For 14 crystals of space group I-42d, volume per atom and minimum direct gap were computed at the LDA level using SIESTA and are summarized in the table. Unlike the other columns, the mean atomic mass follows from the chemical formula rather than from calculation.

```
crystal   volume per atom (Å³)  mean atomic mass (u)  minimum direct gap (eV)
MgSiP2                  20.473                    29                      1.2
MgSiN2                  10.432                    20                      3.6
MgIn2Se4                25.146                    81                      1.0
MgZnO2                  11.568                    30                      2.2
SnS2                    25.338                    61                      1.4
LiGaTe2                 28.702                    83                      1.7
ScCuSe2                 23.190                    67                      1.4
NaBO2                    8.208                    16                      6.7
AgBO2                    8.944                    38                      1.7
MgCdS2                  22.877                    50                      2.3
NaAlS2                  21.326                    29                      3.6
Ga2AsP                  21.127                    61                      1.2
GaCuTe2                 26.675                    97                      0.4
Al2CS                   14.981                    25                      1.5
```

The data show a general trend of minimum direct gap falling with increasing mean atomic mass. Compared with MgSiP2, LiGaTe2 has a higher mean atomic mass (83 u against 29 u), while its minimum direct gap is larger (1.7 eV against 1.2 eV). Among the listed crystals, minimum direct gap is largest for NaBO2 (6.7 eV) and smallest for GaCuTe2 (0.4 eV). Averaged over the 3 crystals that contain oxygen, the minimum direct gap is 3.5 eV. The other crystals average 1.8 eV.